Table of transverse speed of sound and volume per atom for crystals that contain phosphorus

Calculations with GFN1-xTB in tblite give the transverse speed of sound and volume per atom of the 10 crystals that contain phosphorus listed below.

```
crystal            transverse speed of sound (km/s)  volume per atom (Å³)
Ga4SbAsP2 (I-42m)                              2.62                24.277
InP (R-3m)                                     2.15                27.667
Al5As2P3 (Cm)                                  3.44                21.433
Ga3InAs2P2 (Fmm2)                              2.59                23.586
In7As3P4 (R3m)                                 1.99                27.148
In3AsP2 (C222_1)                               2.07                27.026
Al2Ga2As3P (Fmm2)                              2.75                22.474
Al5InAs2P4 (Cm)                                3.02                22.224
Al8As5P3 (P2)                                  3.13                21.486
In3AsP2 (Cc)                                   2.08                27.020
```

The highest transverse speed of sound belongs to Al5As2P3 (3.44 km/s), the lowest transverse speed of sound to In7As3P4 (1.99 km/s). There is a tendency for the volume per atom to be smaller in crystals whose transverse speed of sound is higher. InP and In3AsP2 (C222_1) go against the tendency. With 2.15 km/s against 2.07 km/s, the transverse speed of sound of InP is higher, while its volume per atom, 27.667 Å³, is larger than that of In3AsP2 (C222_1), 27.026 Å³.